Listed below are the elastic constant C13, elastic constant C11 and formation energy of 9 crystals that contain phosphorus. All values were calculated with PBEsol in VASP 6.6.1.

```json
[
  {"crystal": "MgCuP", "structure": "P4/nmm", "C13 (GPa)": 76, "C11 (GPa)": 182, "formation energy (eV/atom)": -0.4526},
  {"crystal": "BaRh2P2", "structure": "I4/mmm", "C13 (GPa)": 59, "C11 (GPa)": 191, "formation energy (eV/atom)": -1.0318},
  {"crystal": "ZnSnP2", "structure": "I-42d", "C13 (GPa)": 55, "C11 (GPa)": 108, "formation energy (eV/atom)": -0.1835},
  {"crystal": "Al2SbP", "structure": "P-4m2", "C13 (GPa)": 51, "C11 (GPa)": 123, "formation energy (eV/atom)": -0.2733},
  {"crystal": "AlGaIn3P5", "structure": "R3m", "C13 (GPa)": 40, "C11 (GPa)": 128, "formation energy (eV/atom)": -0.2886},
  {"crystal": "In6Sb2AsP3", "structure": "P3m1", "C13 (GPa)": 32, "C11 (GPa)": 89, "formation energy (eV/atom)": -0.1109},
  {"crystal": "YScP2", "structure": "P4/mmm", "C13 (GPa)": 30, "C11 (GPa)": 175, "formation energy (eV/atom)": -1.5615},
  {"crystal": "SrP2C", "structure": "R-3m", "C13 (GPa)": 24, "C11 (GPa)": 33, "formation energy (eV/atom)": -0.0069},
  {"crystal": "K4HgP2", "structure": "R-3m", "C13 (GPa)": 8, "C11 (GPa)": 32, "formation energy (eV/atom)": -0.3692}
]
```

A higher elastic constant C11 mostly goes with a lower formation energy. Compared with K4HgP2, ZnSnP2 has the higher elastic constant C11 (108 GPa against 32 GPa), yet its formation energy is higher, at −0.1835 eV/atom against −0.3692 eV/atom. The formation energy ranges from −1.5615 eV/atom for YScP2 to −0.0069 eV/atom for SrP2C.